**Summary of density of states near the Fermi level and Fermi velocity for crystals of space group P3m1**

Below are 9 crystals of space group P3m1. Their density of states near the Fermi level and Fermi velocity were calculated using MS2 as implemented in VASP. All structures were relaxed with PBEsol before these calculations. Unlike the other columns, the mean atomic mass comes straight from the formula rather than from the calculations.

| crystal | DOS within 0.2 eV of the Fermi level (states/eV per atom) | mean Fermi velocity (×10⁵ m/s) | mean atomic mass (u) |
|---|---|---|---|
| Co2RhMo | 0.866 | 3.31 | 79 |
| MnBiSeS | 0.666 | 4.54 | 94 |
| MnMoSeS | 0.646 | 4.05 | 65 |
| MnWSeS | 0.573 | 4.37 | 87 |
| InAuSb2 | 0.529 | 6.58 | 139 |
| InCoAu2 | 0.414 | 4.96 | 142 |
| ZnHgSeO | 0.303 | 2.87 | 90 |
| MnCrSeS | 0.282 | 2.68 | 54 |
| Mn2NCl | 0.227 | 2.08 | 40 |

Crystals with a higher mean atomic mass tend to have a higher Fermi velocity as well. The tendency does not hold for ZnHgSeO against MnMoSeS: the mean atomic mass is higher for ZnHgSeO (90 u against 65 u), whereas its Fermi velocity is lower (2.87 ×10⁵ m/s against 4.05 ×10⁵ m/s). The highest Fermi velocity belongs to InAuSb2 (6.58 ×10⁵ m/s), the lowest Fermi velocity to Mn2NCl (2.08 ×10⁵ m/s).